# Crystals of space group P-43m: maximum zone-centre phonon frequency without LO shift, density and lattice parameter a

None of the values below were measured. The maximum zone-centre phonon frequency without LO shift, density and lattice parameter a of these 15 crystals of space group P-43m were calculated with MACE-MPA-0 in MACE 0.3.16. The mean atomic mass is not a result of the calculations. It follows directly from the chemical formula.

```
crystal	mean atomic mass (u)	max. phonon at Γ, no LO shift (cm⁻¹)	density (g/cm³)	a (Å)
Ga3In5Pt4	130.3	173	10.2	6.33
Mg3Ni3As4	54.9	264	4.8	5.73
NaSrIn3P4	64.3	351	3.8	6.34
Si5Sn3	62.1	365	4.0	5.90
Y2Mg3Bi4	120.7	222	5.3	6.98
Nb2Cd3As4	91.4	169	6.1	6.06
Cd4Cu4AsP3	72.6	255	6.4	6.09
TiInF4	39.8	534	3.0	5.11
ScIn3N4	55.7	594	5.9	5.01
MgCu3O4	34.9	455	4.9	4.57
Ti4GeC3	37.5	489	4.1	4.96
Na3LiCl4	27.2	273	1.6	6.10
Ta4GeC3	104.1	591	10.6	5.07
Y2Mg3P4	41.6	342	2.6	6.19
Si4GeC3	27.6	586	3.6	4.68
```

Y2Mg3Bi4 tops the list for lattice parameter a with 6.98 Å, while MgCu3O4 comes last with 4.57 Å. By and large, the larger the lattice parameter a, the lower the maximum zone-centre phonon frequency without LO shift. NaSrIn3P4 and Nb2Cd3As4 go against this tendency. NaSrIn3P4 has the larger lattice parameter a (6.34 Å against 6.06 Å), yet its maximum zone-centre phonon frequency without LO shift is higher than that of Nb2Cd3As4: 351 cm⁻¹ compared with 169 cm⁻¹. A further case is Ta4GeC3 set beside MgCu3O4. Here the larger lattice parameter a belongs to Ta4GeC3, 5.07 Å against 4.57 Å, yet Ta4GeC3 comes out with a maximum zone-centre phonon frequency without LO shift of 591 cm⁻¹, which is higher than the 455 cm⁻¹ of MgCu3O4. The 3 crystals that contain germanium have a mean lattice parameter a of 4.90 Å, the others one of 5.87 Å.